Electron affinity and band gap for a set of single layers

The table lists 6 single layers together with their electron affinity and band gap, calculated with PBEsol in VASP 6.6.1.

```
crystal      electron affinity (eV)  band gap (eV)
KI                            1.701            4.1
HfSnO3                        2.058            3.4
SnPbI4                        3.872            2.0
ZnSeO4                        6.256            1.7
Cu2MoS4                       4.482            1.2
Bi4Sb2Te4S5                   4.880            0.5
```

A larger electron affinity goes, as a rule, with a smaller band gap. Of ZnSeO4 and Cu2MoS4, it is ZnSeO4 that has the larger electron affinity (6.256 eV, against 4.482 eV for Cu2MoS4). Its band gap, however, is larger: 1.7 eV against 1.2 eV. With respect to the band gap, the extremes are KI at 4.1 eV and Bi4Sb2Te4S5 at 0.5 eV.